The table below lists 6 point defects in crystals that contain gold. For each crystal it gives the maximum shift of a host atom and outward shift of the neighbours. All values were calculated with EAM in LAMMPS 22 Jul 2025.

```
crystal,crystal structure,defect,max. shift of a host atom (Å),mean outward shift of neighbours (Å)
Au,bcc,"Au vacancy, cell of 31 atoms",0.090,-0.090
Co3Au,Cu3Au type,"Au vacancy, cell of 31 atoms",0.059,-0.059
AgAu3,C2/m,"Ag vacancy, cell of 35 atoms",0.081,-0.050
AgAu7,Fm-3m,"Au vacancy (next to 2 Ag and 10 Au), cell of 31 atoms",0.077,-0.033
AuPd,R-3m,"Au vacancy, +0.8% biaxial strain in the (0001) plane, cell of 31 atoms",0.046,-0.043
Ag3Au,Cmmm,"Ag-on-Au antisite, cell of 32 atoms",0.043,0.016
```

Let us start with the maximum shift of a host atom. The Au vacancy in Au has the largest maximum shift of a host atom in the table, at 0.090 Å. The Ag-on-Au antisite in Ag3Au has the smallest, at 0.043 Å. There is a tendency in the table. Crystals with a larger outward shift of the neighbours generally show a smaller maximum shift of a host atom. It holds for most crystals, but not necessarily for all. Not every crystal follows this trend. Compare the Ag vacancy in AgAu3 with the Au vacancy in Co3Au. The Ag vacancy in AgAu3 has the larger outward shift of the neighbours of the two, −0.050 Å against −0.059 Å. Yet its maximum shift of a host atom is larger, 0.081 Å against 0.059 Å.